# Formation energy and mean nearest-neighbour distance of crystals of space group I4mm

The following table covers 15 crystals of space group I4mm and gives their formation energy and mean nearest-neighbour distance as calculated with rVV10 in the unnamed plane-wave code. The mean atomic mass does not come from the calculations. It follows directly from the formula.

```
crystal      mean atomic mass (u)  formation energy (eV/atom)  mean nearest-neighbour distance (Å)
HfNiPbO4                       73                       -1.95                                2.019
HfPdPbO4                       79                       -1.69                                2.050
Ge3SnO4                        50                       -1.27                                2.119
ZnCd3O4                        58                       -0.96                                2.127
CdCuPb2O4                      82                       -0.93                                2.180
MgCdPb2O4                      77                       -1.39                                2.213
ZnCdPb2O4                      82                       -1.07                                2.219
SnPb3O4                       101                       -1.30                                2.288
SrPb3O4                        97                       -1.60                                2.376
Zr4Ti4CuAg3                    79                       -0.06                                2.850
Zr4Ti4Ag3Au                    90                       -0.14                                2.872
Ga4BiSb3                      107                        0.03                                2.878
Zr4Ti4CdAg3                    83                       -0.06                                2.880
CdAgSb3                       117                        0.17                                2.947
In4BiSb3                      129                        0.03                                3.083
```

In4BiSb3 tops the table in mean nearest-neighbour distance with 3.083 Å. HfNiPbO4 sits at the bottom with 2.019 Å. A larger mean nearest-neighbour distance usually goes with a higher mean atomic mass in this set. One exception is Zr4Ti4CdAg3 compared with SnPb3O4. Its mean nearest-neighbour distance is larger (2.880 Å against 2.288 Å), while its mean atomic mass is lower (83 u against 101 u).